# Calculated band gaps for crystals that contain oxygen

For 9 crystals that contain oxygen we calculated the band gaps with LDA (VWN) in FLEUR, and the table collects the results. The geometry of each crystal comes from an earlier relaxation with PBE. The mean atomic mass is not a calculated result. It follows directly from the formula.

\begin{tabular}{lrrr}
\hline
crystal & structure & band gap (eV) & mean atomic mass (u) \\
\hline
MnO & rock salt & 0.000 & 35 \\
BaMgPt6O8 & Pm-3 & 0.000 & 91 \\
La2TiRuO6 & R-3 & 0.829 & 52 \\
NbNO & I4\_1md & 1.053 & 41 \\
MoSnH2O6 & R-3 & 1.638 & 31 \\
MgZnO2 & Cmmm & 1.913 & 30 \\
Li2TaSbO6 & R-3 & 2.817 & 41 \\
YAlO3 & I4/mcm & 3.598 & 33 \\
Lu2O3 & P-3m1 & 3.753 & 80 \\
\hline
\end{tabular}

In this table there is no clear connection between the mean atomic mass and the band gap. With LDA (VWN), calculated band gaps usually come out smaller than the measured values.